This table holds calculated formation energy, mean nearest-neighbour distance and density for 15 crystals that contain platinum. The method was rVV10, and the program was the unnamed code. The mean atomic masses are fixed by the formulas and were not calculated.

```
crystal,formation energy (eV/atom),mean atomic mass (u),mean nearest-neighbour distance (Å),density (g/cm³)
CdPtSb3 (I4mm),0.0857,134.55,2.8509,8.65
PtMo3Te8 (Pmm2),-0.0963,125.31,2.7677,7.74
TiPtMo2Te8 (Pmm2),-0.1797,121.30,2.7713,7.46
TaPtSe4 (P2/m),-0.4306,115.32,2.6007,8.15
PtMo3Te4Se4 (Pm),-0.2288,109.10,2.6430,7.45
PtSnSe4 (P2/m),-0.3499,104.95,2.6138,7.19
Pt3PbSe4S4 (P2/m),-0.2928,103.05,2.5393,7.85
PtGe4Te4S (Cm),-0.1210,102.81,2.7083,6.37
HfPtSe2S2 (P2/m),-0.8891,99.27,2.5284,7.20
TiPtSe4 (P2/m),-0.6416,93.14,2.5832,6.84
PtSiSnC (P3m1),0.1709,88.47,2.1889,8.78
ZrPtP2Br2 (Pm),-0.6328,84.68,2.5426,6.06
VPtSe2S2 (C2/m),-0.5193,78.01,2.4584,6.35
TiPtSe2S2 (P2/m),-0.7697,77.50,2.4952,6.03
PtSe2O5 (C2/c),-0.6868,54.13,1.7905,6.04
```

Broadly, mean nearest-neighbour distance rises with mean atomic mass. TaPtSe4 and PtGe4Te4S go against this tendency. The mean atomic mass of TaPtSe4 is 115.32 u and that of PtGe4Te4S is 102.81 u, but the mean nearest-neighbour distance of TaPtSe4, 2.6007 Å, is smaller than that of PtGe4Te4S, 2.7083 Å. Mean nearest-neighbour distance ranges from 1.7905 Å for PtSe2O5 to 2.8509 Å for CdPtSb3.